**Calculated mean nearest-neighbour distance, band gap, lattice parameter c and density of crystals of space group P6_222 that contain oxygen**

The table lists mean nearest-neighbour distance, band gap, lattice parameter c and density for 10 crystals of space group P6_222 that contain oxygen, calculated with PBEsol in VASP 6.6.1.

| crystal | mean nearest-neighbour distance (Å) | band gap (eV) | c (Å) | density (g/cm³) |
|---|---|---|---|---|
| HfO2 | 1.94 | 4.53 | 6.73 | 4.79 |
| CaTeO4 | 1.92 | 2.40 | 7.11 | 3.50 |
| CaSeO4 | 1.78 | 3.66 | 6.60 | 3.09 |
| LaPO4 | 1.70 | 5.15 | 6.42 | 4.04 |
| CePO4 | 1.69 | 0.00 | 6.38 | 4.17 |
| NdPO4 | 1.69 | 0.39 | 6.32 | 4.36 |
| LuPO4 | 1.66 | 5.33 | 6.19 | 5.48 |
| CaSO4 | 1.63 | 5.84 | 6.26 | 2.57 |
| SiO2 | 1.62 | 5.52 | 5.57 | 2.40 |
| CO2 | 1.39 | 6.17 | 4.64 | 3.01 |

A larger lattice parameter c mostly goes with a smaller band gap in this set. Against the trend, HfO2, although its lattice parameter c (6.73 Å) is larger than that of CePO4 (6.38 Å), has a band gap of 4.53 eV, which is larger than the 0.00 eV of CePO4. The comparison of CaSeO4 with NdPO4 is also not in line with the tendency: CaSeO4 has the larger lattice parameter c of the two (6.60 Å for CaSeO4, 6.32 Å for NdPO4), and nevertheless its band gap is larger (3.66 eV for CaSeO4, 0.39 eV for NdPO4). As a rule, PBEsol gives band gaps smaller than those measured.